What follows is a table of 16 crystals that contain niobium together with their density and mean nearest-neighbour distance. The values are not measured but calculated, using PBEsol as implemented in Quantum ESPRESSO 7.5. The column of mean atomic masses is derived from the formulae and does not depend on the calculations.

| crystal | density (g/cm³) | mean nearest-neighbour distance (Å) | mean atomic mass (u) |
|---|---|---|---|
| NbVO5 (Cm) | 4.092 | 1.767 | 32 |
| NbInSiGeO8 (I-4m2) | 5.493 | 1.760 | 36 |
| Nb2MoB6 (R-3m) | 7.155 | 1.967 | 39 |
| ScTaNbAlO8 (P2) | 6.104 | 1.917 | 39 |
| K2TaNbO6 (Pm) | 5.848 | 2.108 | 45 |
| LiNb2InN4 (I-4m2) | 7.159 | 2.177 | 45 |
| Nb3WO8 (Immm) | 7.114 | 1.999 | 49 |
| Zr3TiNb2N6 (C2/m) | 7.468 | 2.192 | 49 |
| NbVC (P3m1) | 7.053 | 2.075 | 52 |
| Zr6NbN7 (R-3m) | 7.559 | 2.257 | 53 |
| Ta2NbCr3C6 (Pmmm) | 9.470 | 2.140 | 57 |
| NbSbCS (Imm2) | 6.459 | 2.346 | 65 |
| NbCo (CsCl type) | 8.965 | 2.634 | 76 |
| Nb5VNi2 (P-4m2) | 8.582 | 2.537 | 79 |
| ZrTa3Nb2N3 (Cm) | 11.806 | 2.143 | 96 |
| Ta3NbC2 (P3m1) | 13.360 | 2.177 | 110 |

A tendency can be seen between the two properties, in that a higher mean atomic mass usually comes with a higher density. The tendency does not hold everywhere. Compared with Zr3TiNb2N6, NbSbCS has the higher mean atomic mass (65 u against 49 u) but a density that is lower, 6.459 g/cm³ against 7.468 g/cm³. Density is the ratio of mean atomic mass to volume per atom, and in the comparison of NbSbCS with Zr3TiNb2N6 the denominator decides the matter. Each atom of NbSbCS occupies 16.629 Å³, against 10.958 Å³ in Zr3TiNb2N6, which more than offsets the greater mass of the atoms of NbSbCS. The highest density in the table belongs to Ta3NbC2 and the lowest to NbVO5, the two values being 13.360 g/cm³ and 4.092 g/cm³.